# Films that contain nickel compared by net spin moment per atom and density of states near the Fermi level

The table below lists the net spin moment per atom and density of states near the Fermi level of 8 films that contain nickel, all calculated with WC in FLEUR MaX-R8.1. Before these calculations, the structures were relaxed using PBEsol, which is not the method used for the values here.

| crystal | crystal structure | film | net moment per atom (μB) | DOS within 0.2 eV of the Fermi level (states/eV per atom) |
|---|---|---|---|---|
| NiPd(110) | – | 9 Å, Pd at the surface | 0.54 | 1.650 |
| Fe2NiCu3(010) | – | 11 Å, Fe at the surface | 1.01 | 0.826 |
| MnNi2Sb(110) | Heusler | 8.4 Å | 1.02 | 0.654 |
| FeNi(110) | P4/mmm | 14.0 Å | 1.63 | 0.810 |
| Fe2NiPt(110) | Pmmm | 8.5 Å | 1.66 | 0.873 |
| FeCo2Ni(110) | P4/mmm | 6.9 Å | 1.72 | 1.198 |
| Fe2CoNi(100) | Pmma | 5.3 Å | 1.99 | 1.186 |
| Fe3Ni(010) | Cmmm | 7.8 Å | 2.10 | 1.005 |

Across the table, the density of states near the Fermi level does not follow the net spin moment per atom in any clear way. For the density of states near the Fermi level, the extremes are NiPd(110) (1.650 states/eV per atom) and MnNi2Sb(110) (0.654 states/eV per atom), the former being the highest and the latter the lowest.